## A comparison of formation energy, density and elastic constant C11 across crystals that contain germanium

Calculations with PET-OMat-S in UPET provide the formation energy, density and elastic constant C11 of 7 crystals that contain germanium, which are set out in the table below. The column of mean atomic masses stands apart from the rest, as these values follow from the formula rather than from the calculations.

```
crystal             structure  formation energy (eV/atom)  density (g/cm³)  mean atomic mass (u)  C11 (GPa)
Si4Ge5Sn                  I-4                      0.0414              4.2                  59.4        119
Ge3C                    P-3m1                      0.5214              5.3                  57.5        115
SiGe2Sn3C2               P3m1                      0.5018              5.6                  69.2        111
Zr4Hf2Ni3Pt3Ge6         P-4m2                     -0.8617              9.6                 106.6        219
RhGe                CsCl type                     -0.3019             10.0                  87.8        129
HfNiGe           half-Heusler                     -0.7380             10.3                 103.3        252
TaNiGe2                I4/mmm                      0.0563             10.6                  96.2        149
```

On the whole, crystals with a higher mean atomic mass also tend to have a higher elastic constant C11, although the tendency is not without exceptions. SiGe2Sn3C2 runs against this tendency: its mean atomic mass of 69.2 u is higher than that of Si4Ge5Sn (59.4 u), yet its elastic constant C11, 111 GPa, is lower than the 119 GPa found for Si4Ge5Sn. The 3 crystals that contain nickel have a mean elastic constant C11 of 207 GPa, while the remaining ones have a mean of 118 GPa.